Calculations were carried out with SIESTA at the PBE level for 16 crystals that contain boron. The net spin moments per atom obtained are listed below. All structures had been relaxed previously, using PBEsol. The mean atomic mass was determined from the formula of each crystal, not from the calculations.

\begin{tabular}{lrrr}
\hline
crystal & structure & net moment per atom (μB) & mean atomic mass (u) \\
\hline
CoPtB & Fmmm & 0.381 & 88.3 \\
FePtB2 & Imma & 0.194 & 68.1 \\
Co2NiPtB2 & Fmm2 & 0.263 & 65.5 \\
Co4Ni3PtB4 & Amm2 & 0.275 & 54.2 \\
Fe2NiPtB4 & Pm & 0.055 & 51.1 \\
TaMnB4 & R3m & 0.245 & 46.5 \\
CoNiB & Ima2 & 0.194 & 42.8 \\
AlFe3AuB7 & Pm & 0.002 & 38.9 \\
FeNi3B4 & Amm2 & 0.120 & 34.4 \\
FeNi3B4 & Pm & 0.106 & 34.4 \\
FeCoB2 & Pmn2\_1 & 0.275 & 34.1 \\
FeCoB2 & I-4m2 & 0.402 & 34.1 \\
FeNiB2 & Amm2 & 0.280 & 34.0 \\
FeB & Pnma & 0.586 & 33.3 \\
Ba2CoB6O12 & R-3 & 0.143 & 28.1 \\
Ba2NiB6O12 & R-3 & 0.095 & 28.1 \\
\hline
\end{tabular}

Among the crystals listed, the net spin moment per atom is largest for FeB, at 0.586 μB, and smallest for AlFe3AuB7, at 0.002 μB. Within this table, the mean atomic mass shows no recognisable trend with the net spin moment per atom.